Calculated values of formation energy and volume per atom for crystals of space group P6_3mc that contain arsenic

Calculations with PBE in VASP 6.6.1 yield the formation energy and volume per atom for 7 crystals of space group P6_3mc that contain arsenic. These values make up the table.

| crystal | formation energy (eV/atom) | volume per atom (Å³) |
|---|---|---|
| Ga3As2P | −0.35 | 22.7 |
| Sc4V3As3 | −0.49 | 18.5 |
| Na3Er3NiAs4 | −0.82 | 22.4 |
| Na6MnAs3P | −0.33 | 24.4 |
| GaIn2As3 | −0.24 | 27.7 |
| Ga2InAs3 | −0.28 | 25.7 |
| Na6MnAs4 | −0.34 | 24.9 |

Among these crystals, GaIn2As3 reaches the highest formation energy. The crystal with the lowest formation energy is Na3Er3NiAs4. Where the volume per atom is larger, the formation energy is usually higher too. Compare Na3Er3NiAs4 with Sc4V3As3. The volume per atom is 22.4 Å³ for Na3Er3NiAs4 and 18.5 Å³ for Sc4V3As3. The formation energy, however, is −0.82 eV/atom for Na3Er3NiAs4 and −0.49 eV/atom for Sc4V3As3, so it is lower for Na3Er3NiAs4. Ga3As2P and Na3Er3NiAs4 have nearly the same volume per atom, 22.7 Å³ and 22.4 Å³. Their formation energies differ clearly, at −0.35 eV/atom and −0.82 eV/atom. For the 3 crystals that contain gallium, the mean formation energy is −0.29 eV/atom. It is −0.49 eV/atom for all other crystals.